Calculations with r2SCAN in VASP 6.6.1 supply the density of states near the Fermi level and Fermi velocity of 16 crystals that contain platinum, and the table collects the results. Before these calculations, the crystal structures had been relaxed with a different method, namely PBE. The mean atomic mass requires no calculation of the crystal at all, since it follows from the formula.

| crystal | DOS within 0.2 eV of the Fermi level (states/eV per atom) | mean Fermi velocity (×10⁵ m/s) | mean atomic mass (u) |
|---|---|---|---|
| AlPt (R-3m) | 0.3 | 10.2 | 111.0 |
| Cu2Pt (CdI2 type) | 0.4 | 8.5 | 107.4 |
| MnPtSb (half-Heusler) | 0.3 | 8.1 | 123.9 |
| GaNiCuPt (F-43m) | 0.5 | 5.5 | 96.8 |
| BaPtSb (P-6m2) | 0.6 | 5.2 | 151.4 |
| MgPtAs2 (R3m) | 0.5 | 4.7 | 92.3 |
| Fe2NiPt (Cmmm) | 0.6 | 4.7 | 91.4 |
| CoPt (R-3m) | 0.9 | 4.3 | 127.0 |
| FeNiPt (P3m1) | 0.8 | 4.2 | 103.2 |
| FePt3 (Cu3Au type) | 0.7 | 4.2 | 160.3 |
| NiPtRu2 (P4mm) | 1.2 | 3.9 | 114.0 |
| NiPtRu2 (Cmmm) | 1.5 | 3.7 | 114.0 |
| Ni2PdPt (P4mm) | 0.9 | 3.6 | 104.7 |
| Pt2Ru (Immm) | 1.5 | 3.5 | 163.7 |
| GaNiPtRe (F-43m) | 0.8 | 2.9 | 127.4 |
| MgPtO2 (R-3m) | 1.2 | 1.7 | 62.8 |

The Fermi velocity ranges from 1.7 ×10⁵ m/s for MgPtO2 up to 10.2 ×10⁵ m/s for AlPt, so these two crystals mark the lowest and the highest Fermi velocity in the table. The table suggests that the Fermi velocity runs against the density of states near the Fermi level, so that a higher density of states near the Fermi level generally goes along with a lower Fermi velocity. A counterexample is provided by NiPtRu2 (P4mm), whose density of states near the Fermi level of 1.2 states/eV per atom is higher than the 0.8 states/eV per atom of GaNiPtRe, while its Fermi velocity (3.9 ×10⁵ m/s) is nevertheless higher than the 2.9 ×10⁵ m/s of GaNiPtRe.